# Volume per atom and elastic constant C13 of crystals that contain silicon

This table covers 14 crystals that contain silicon. Its columns give the volume per atom and elastic constant C13. The numbers come from PBEsol calculations run in the unnamed plane-wave code.

| crystal | volume per atom (Å³) | C13 (GPa) |
|---|---|---|
| PdRuSi2 (P4/mmm) | 13.065 | 192 |
| SiO2 (rutile) | 7.855 | 186 |
| TaMoSi (P-62m) | 15.037 | 173 |
| TaNbSi (P3m1) | 17.191 | 153 |
| Ru4Si3C (R3) | 12.345 | 140 |
| WSiC2 (P6_3mc) | 11.530 | 125 |
| Ti3SiC2 (P6_3/mmc) | 11.744 | 109 |
| TiWSi2Ge2 (P4mm) | 14.381 | 87 |
| CdSiAs2 (I-42d) | 23.651 | 54 |
| Au2HgSiTe4 (I-42m) | 30.241 | 50 |
| Ga2SiS (I-42d) | 21.322 | 48 |
| SiGe3 (P-4m2) | 22.005 | 48 |
| ZrTi2WSi4 (I-4m2) | 16.461 | 41 |
| AlAgSiTe4 (I-4) | 29.541 | 27 |

There is a tendency in the table. Crystals with a larger volume per atom generally show a lower elastic constant C13. It holds for most crystals, but not necessarily for all. Here is one exception. The volume per atom of TaMoSi is 15.037 Å³, and that of Ti3SiC2 is 11.744 Å³. So TaMoSi has the larger volume per atom. But the elastic constant C13 of TaMoSi is higher: 173 GPa, compared with 109 GPa for Ti3SiC2. The elastic constant C13 is highest for PdRuSi2. Its value is 192 GPa. The elastic constant C13 is lowest for AlAgSiTe4. Its value is 27 GPa.